# Band gaps of crystals of space group C2/m

The following table contains calculated values of the band gaps for 19 crystals of space group C2/m. The calculations were carried out in the unnamed code with HSE06. The geometries were taken from an earlier relaxation with r2SCAN. The values of the mean atomic mass follow directly from the chemical formula and are not calculated results.

\begin{tabular}{lrr}
\hline
crystal & mean atomic mass (u) & band gap (eV) \\
\hline
Ti6C5 & 32 & 0.000 \\
V3MoO8 & 31 & 0.000 \\
CdSn5Se6 & 98 & 0.358 \\
Sb4PIO4 & 71 & 0.442 \\
Si4Sn & 46 & 0.661 \\
Sc4Al3N7 & 26 & 1.405 \\
GaIn2Cu3O6 & 49 & 1.828 \\
Ga2InAg3S6 & 64 & 1.948 \\
BaAuO2 & 92 & 2.742 \\
Y2ScCu3O6 & 42 & 3.765 \\
Mg2GeSnO6 & 34 & 4.193 \\
LuNbO4 & 55 & 4.897 \\
ZrTiO4 & 34 & 5.031 \\
Sc2O3 & 28 & 5.546 \\
Ca2Nb2O7 & 34 & 5.710 \\
Ba2Nb2O7 & 52 & 5.809 \\
ZrO2 & 41 & 6.026 \\
Sc2Si2O7 & 23 & 6.387 \\
Lu2Si2O7 & 47 & 6.536 \\
\hline
\end{tabular}

No clear relation between the band gap and the mean atomic mass is seen in this table.